**Crystals of three elements: net spin moment per atom and degree of spin polarisation near the Fermi level**

We ran PW91 calculations in VASP 6.6.1 for 13 crystals of three elements, and the table gives their net spin moment per atom and degree of spin polarisation near the Fermi level. All structures used here come from a prior relaxation with PBEsol.

| crystal | structure | net moment per atom (μB) | degree of spin polarisation (%) |
|---|---|---|---|
| Fe2CoRh | P4/mmm | 2.1 | 65.56 |
| CoCuAg | P3m1 | 0.5 | 63.04 |
| CoNi2Pt2 | Imm2 | 0.8 | 61.90 |
| FeCoNi2 | Cmmm | 1.4 | 60.31 |
| Co3Au3Sb2 | P4mm | 0.4 | 41.16 |
| MnCoB2 | P2_1/m | 0.5 | 40.43 |
| Ga6FeMo | C2/m | 0.3 | 38.18 |
| In2CoCu | P-6m2 | 0.2 | 27.02 |
| LiMnBi2 | P4/nmm | 0.8 | 22.95 |
| MnFeGe4 | I422 | 0.4 | 19.19 |
| Ir2Pb2O5 | P4/mmm | 0.2 | 14.29 |
| RuWO5 | I4mm | 0.1 | 10.61 |
| CaIrO3 | Cmcm | 0.1 | 6.86 |

The degree of spin polarisation near the Fermi level and the net spin moment per atom tend to rise together: a higher degree of spin polarisation near the Fermi level usually comes with a larger net spin moment per atom. Co3Au3Sb2 and LiMnBi2 go against this. The degree of spin polarisation near the Fermi level is 41.16 % for Co3Au3Sb2 and 22.95 % for LiMnBi2, while the net spin moment per atom is 0.4 μB for Co3Au3Sb2 and 0.8 μB for LiMnBi2, so Co3Au3Sb2 has the smaller net spin moment per atom despite its higher degree of spin polarisation near the Fermi level. Fe2CoRh tops the table in degree of spin polarisation near the Fermi level with 65.56 %, while CaIrO3 comes last with 6.86 %. For the 3 crystals that contain oxygen, the mean degree of spin polarisation near the Fermi level is 10.59 %. For all other crystals it is 43.97 %.